Listed here are 18 crystals that contain mercury with their band gaps, calculated with PBE0@PBE in GPAW. We took the structures from earlier relaxations with PBEsol. Mean atomic masses are taken from the formulas, not from the calculations.

```
crystal           band gap (eV)  mean atomic mass (u)
Zn6CdHgS8 (P3m1)          2.554                    60
HgPb5Te5S (Cm)            1.750                   159
Rb2HgO2 (I4/mmm)          4.450                    81
MgHgS2 (P-4m2)            2.814                    72
ZnHgS2 (Pmn2_1)           2.247                    83
Mg3HgSe4 (P-43m)          3.033                    74
Ba2HgO3 (C2/c)            3.335                    87
MgHgTeSe (R3m)            1.669                   108
Zr2CdHgS6 (R32)           2.665                    69
K2HgF4 (I4/mmm)           4.481                    51
MgZnHgTe3 (C222)          2.154                   112
MgZnHg2Te4 (I-4)          1.910                   125
Cd2HgF6 (P-3m1)           4.730                    60
MgZnHgS3 (P3m1)           2.636                    64
CdHgS2 (Pmn2_1)           1.911                    94
Na2HgO2 (I4/mmm)          3.872                    56
Hg2IBr (I4mm)             2.815                   152
Rb4HgP2 (R-3m)            2.100                    86
```

Crystals with a higher mean atomic mass mostly have a smaller band gap. Compare Ba2HgO3 and Zn6CdHgS8. The mean atomic mass is 87 u for Ba2HgO3 and 60 u for Zn6CdHgS8. The band gap of Ba2HgO3, 3.335 eV, is nevertheless larger than that of Zn6CdHgS8, 2.554 eV.